Crystals of space group P3m1: calculated minimum optical phonon frequency, elastic constant C11 and elastic constant C12

For 12 crystals of space group P3m1, the minimum optical phonon frequency, elastic constant C11 and elastic constant C12 were obtained from PET-OMAD-S calculations in UPET and are collected in the following table. The mean atomic mass in the table is not a result of the calculations but follows directly from the chemical formula.

| crystal | min. optical phonon at Γ (cm⁻¹) | mean atomic mass (u) | C11 (GPa) | C12 (GPa) |
|---|---|---|---|---|
| TiZnN2 | 53.0 | 35 | 148 | 358.4 |
| Ta2WSi3C6 | 45.8 | 59 | 354 | 121.2 |
| Al3Cu3Ir2 | 24.9 | 82 | 236 | 115.3 |
| HfMoC | 130.6 | 95 | 375 | 108.2 |
| LuAlP2 | 50.3 | 66 | 93 | 49.4 |
| MgCd2S3 | 37.5 | 58 | 86 | 47.6 |
| CdHgSeS | 26.4 | 106 | 73 | 47.5 |
| TlAu3IN | 23.9 | 156 | 53 | 41.6 |
| GaIn2SbP2 | 24.0 | 81 | 83 | 40.7 |
| CdHg5Te3S3 | 14.5 | 133 | 64 | 39.4 |
| Al2InSb2As | 38.9 | 81 | 84 | 32.6 |
| Si2Sn3Pb3 | 15.8 | 129 | 61 | 29.7 |

The elastic constant C11 ranges from 53 GPa for TlAu3IN to 375 GPa for HfMoC. A higher minimum optical phonon frequency is generally accompanied by a higher elastic constant C11, although the trend is not strict. An exception is found for Al2InSb2As and Al3Cu3Ir2. The minimum optical phonon frequency of Al2InSb2As is higher (38.9 cm⁻¹ against 24.9 cm⁻¹), yet its elastic constant C11 is lower (84 GPa against 236 GPa).